For 9 crystals of space group Pmm2 that contain bismuth, the lattice parameter a and maximum zone-centre phonon frequency without LO shift were calculated with PET-OMat-S, using UPET. The results are given in the table below.

| crystal | a (Å) | max. phonon at Γ, no LO shift (cm⁻¹) |
|---|---|---|
| CaMgMn2Bi4 | 4.562 | 170 |
| Cu3Ag3SnBi | 4.522 | 174 |
| NaScBi2As2 | 3.892 | 195 |
| GaInBiAs | 4.396 | 196 |
| CuAgSnBi | 4.210 | 196 |
| InCu6Bi | 4.266 | 211 |
| GaCu6Bi | 4.187 | 225 |
| TaNb3Bi2As2 | 3.607 | 242 |
| AlCu6Bi | 4.201 | 300 |

The lattice parameter a and the maximum zone-centre phonon frequency without LO shift mostly move in opposite directions. A crystal with a larger lattice parameter a usually has a lower maximum zone-centre phonon frequency without LO shift. Compare InCu6Bi and NaScBi2As2: the lattice parameter a is larger for InCu6Bi (4.266 Å as opposed to 3.892 Å), yet the maximum zone-centre phonon frequency without LO shift of InCu6Bi is higher, at 211 cm⁻¹ against 195 cm⁻¹.